This table covers 10 crystals of space group P3m1 that contain arsenic. For each crystal it gives the minimum optical phonon frequency and lattice parameter a. The values come from calculations with MACE-MPA-0 in MACE 0.3.16.

```
crystal      min. optical phonon at Γ (cm⁻¹)  a (Å)
Al4SbAsN2                                 21  3.195
Ga6Sb5As                                  29  4.339
Cd2AsBr                                   40  4.243
Al3Ga3As4N2                               42  3.725
BaInAuAs2                                 45  4.529
Ga3AlAs4                                  49  4.054
SrZnAl2As                                 55  4.231
MgSiAs2                                   63  4.133
InBAsN                                    78  3.511
TaNbAsP                                  117  3.343
```

The highest minimum optical phonon frequency in the table belongs to TaNbAsP, at 117 cm⁻¹. The lowest belongs to Al4SbAsN2, at 21 cm⁻¹. The lattice parameter a does not tell us much about the minimum optical phonon frequency here.

Calculations of this kind do not show whether all of these crystals can be made. Some of them exist only on paper.